## A table of lattice parameter a and density for crystals with the fluorite structure

For 7 crystals with the fluorite structure, the lattice parameter a and density were computed with GFN1-xTB. The program used was tblite 0.8.0. The table summarises the results. We should point out that the mean atomic mass is simply obtained from the formula and was not calculated.

| crystal | a (Å) | density (g/cm³) | mean atomic mass (u) |
|---|---|---|---|
| TiO2 | 4.77 | 4.885 | 26.62 |
| TiS2 | 5.89 | 3.635 | 37.33 |
| CoSi2 | 5.48 | 4.658 | 38.37 |
| CuCl2 | 6.10 | 3.929 | 44.82 |
| ZrS2 | 6.26 | 4.214 | 51.78 |
| SiGe2 | 6.18 | 4.882 | 57.78 |
| ZrSe2 | 6.52 | 5.958 | 83.06 |

Of the crystals in the table, ZrSe2 has the largest lattice parameter a, 6.52 Å, and TiO2 has the smallest, 4.77 Å. In most cases, a crystal whose mean atomic mass is higher also has a lattice parameter a that is larger. The tendency does not hold for every pair. Compare CoSi2 and TiS2: CoSi2 has the higher mean atomic mass (38.37 u against 37.33 u), while its lattice parameter a is smaller (5.48 Å against 5.89 Å).